Each of the 8 point defects in crystals that contain zirconium below is given with its distance to the site's neighbours, change in volume per atom and substitution energy. These were calculated with SevenNet-0 in SevenNet 0.13.0.

| crystal | crystal structure | defect | mean distance to neighbours (Å) | change in volume (%) | substitution energy (eV) |
|---|---|---|---|---|---|
| ZrGeO4 | F222 | As-doped, +1.5% biaxial strain in the (110) plane, cell of 30 atoms | 2.562 | 5.2 | 5.417 |
| ZrTi3O8 | C222 | Br-doped, cell of 36 atoms | 2.549 | 4.3 | 3.967 |
| ZrSn3S8 | R-3m | As-doped, cell of 24 atoms | 2.667 | 1.0 | 0.974 |
| Zr2CN | R-3m | B-doped, cell of 28 atoms | 2.369 | 0.8 | 0.744 |
| Zr2As3Se | P4mm | Br-doped, cell of 24 atoms | 2.942 | 0.7 | 0.568 |
| Ba2ZrTiO6 | Fm-3m | N-doped, cell of 40 atoms | 2.021 | 0.7 | 4.921 |
| Zr2Hf2CN3 | R3m | O-doped, cell of 32 atoms | 2.373 | 0.0 | -1.433 |
| Zr2InC | P6_3/mmc | Ge-doped, cell of 32 atoms | 3.242 | -1.0 | -0.148 |

As-doped ZrGeO4 has the largest change in volume per atom in the table, 5.2 %. Ge-doped Zr2InC has the smallest change in volume per atom, -1.0 %. Where the change in volume per atom is larger, the substitution energy is mostly higher as well. As-doped ZrSn3S8 and N-doped Ba2ZrTiO6 go against this. The change in volume per atom of As-doped ZrSn3S8 is larger, 1.0 % against 0.7 %. Yet its substitution energy is lower, 0.974 eV against 4.921 eV. Crystals that contain oxygen, 3 of them, have a mean change in volume per atom of 3.4 %. The remaining ones have a mean of 0.3 %.

All defects here are neutral. The energies refer to exchange of atoms with the pure elements.